Crystals that contain nitrogen, computed static permittivity, mean nearest-neighbour distance, refractive index and minimum direct gap

This table covers 11 crystals that contain nitrogen. The columns give static permittivity, mean nearest-neighbour distance, refractive index and minimum direct gap, calculated with PBE in VASP 6.6.1.

```
crystal,structure,static relative permittivity,mean nearest-neighbour distance (Å),long-wavelength refractive index,minimum direct gap (eV)
NaH2N,Fddd,4.94,1.38,1.54,1.92
AlB5N6,P31m,8.03,1.60,2.16,5.16
Al7GaN8,Pm,8.96,1.90,2.17,3.69
Al2GaN3,Cmc2_1,9.37,1.91,2.22,3.25
Al5InN6,P31m,9.54,1.92,2.24,2.93
ZnSiN2,P2_1/c,9.65,1.81,2.22,3.19
MgSiN2,P3m1,9.65,1.79,2.18,1.46
Al3InN4,P-43m,9.65,1.95,2.31,2.41
LiNO2,Imm2,19.07,1.52,1.63,2.34
Y3InN4,C2/m,53.75,2.42,3.04,1.43
YScIn2N4,Pmm2,66.51,2.32,3.09,1.37
```

A higher static permittivity mostly goes with a smaller minimum direct gap. Compare ZnSiN2 and NaH2N. For ZnSiN2, the static permittivity is 9.65, for NaH2N it is 4.94. So the static permittivity of ZnSiN2 is higher. But the minimum direct gap of ZnSiN2, 3.19 eV, is larger than that of NaH2N, 1.92 eV. For the 5 crystals that contain aluminium, the minimum direct gap averages 3.49 eV. For the remaining crystals it averages 1.95 eV. The minimum direct gap is largest for AlB5N6 (5.16 eV) and smallest for YScIn2N4 (1.37 eV).